For each of 15 crystals that contain germanium, the table shows the effective hole mass and band gap. These are calculated values (WC, FLEUR MaX-R8.1). Relaxation of the structures was done separately, with PBEsol. Measured band gaps are usually larger than those calculated with WC.

```
crystal,structure,hole mass (mₑ),band gap (eV)
Ti4PdPt3Ge4,P-43m,0.71,0.88
GeC,wurtzite,0.46,2.26
ZrNiGe,half-Heusler,0.59,0.72
Si2GeSnO8,Pm,1.41,2.30
Si2GeSnO8,P-1,1.32,2.45
TiNiGe,half-Heusler,0.86,0.67
SiGe,zinc blende,0.15,0.48
HfGeO4,Cmmm,1.68,1.61
MgCdGeSnO6,R3,1.88,1.59
Ti2Pt2SiGe,P-4m2,0.70,0.87
SiGe5N8,R-3m,0.76,2.12
HfNiGe,half-Heusler,0.54,0.61
SiGeO4,Cmmm,1.26,3.05
Zn3Si2GeN6,C2/m,0.74,1.54
GeTe,R3m,0.14,0.40
```

As a rule, a larger effective hole mass comes with a larger band gap here, with some exceptions. The tendency does not hold for TiNiGe and GeC. With 0.86 mₑ, TiNiGe has a larger effective hole mass than GeC (0.46 mₑ), while its band gap, 0.67 eV, is smaller than that of GeC (2.26 eV). MgCdGeSnO6 has the largest effective hole mass in the table, at 1.88 mₑ. GeTe has the smallest effective hole mass, at 0.14 mₑ.